Calculated bulk modulus and density across crystals that contain cobalt

Below are 20 crystals that contain cobalt. For each one the table gives the bulk modulus and density, as calculated with rigid-ion Morse in LAMMPS.

```
crystal	structure	bulk modulus (GPa)	density (g/cm³)
CoNi5O6	P-3m1	187.3	6.709
LiAlCo2O4	C2/m	186.2	5.191
Cr3FeCo2O8	R-3m	179.7	5.183
Co2Ni3O5	R-3m	178.9	6.657
CrFe3Co2O8	R-3m	178.9	5.326
Mg2Zn2CoO5	Imm2	174.8	5.660
CoSnO3	R3c	174.3	6.668
CaCr4CoO8	F-43m	171.0	4.517
MgCoGeO4	Imma	158.6	4.968
TiCo2SnO6	R3	148.0	5.724
Zn5CoO6	P3m1	144.9	5.707
Zn5CoO6	Cm	144.8	5.707
Zn2CoO3	Imm2	139.9	5.588
ZnCoO2	P-4m2	133.7	5.486
Li2TiCoO4	P-1	132.3	4.197
Li2TiCoO4	C2/m	120.6	4.116
MgCoO2	R3m	119.7	3.964
MgCoO2	Pmc2_1	117.4	3.980
Mg3CoO4	Pm	116.9	3.376
Ca6Ti2CoNiO12	R32	115.0	4.011
```

There is a general tendency for the bulk modulus to be higher in crystals whose density is higher. Exceptions exist. Take TiCo2SnO6: its density, 5.724 g/cm³, is higher than that of LiAlCo2O4, 5.191 g/cm³. Yet its bulk modulus, 148.0 GPa, is lower than that of LiAlCo2O4, 186.2 GPa. Another pair that does not follow the trend is Zn5CoO6 (P3m1) and Cr3FeCo2O8. The higher density belongs to Zn5CoO6 (P3m1), 5.707 g/cm³ against 5.183 g/cm³, but Zn5CoO6 (P3m1) has the lower bulk modulus, 144.9 GPa against 179.7 GPa.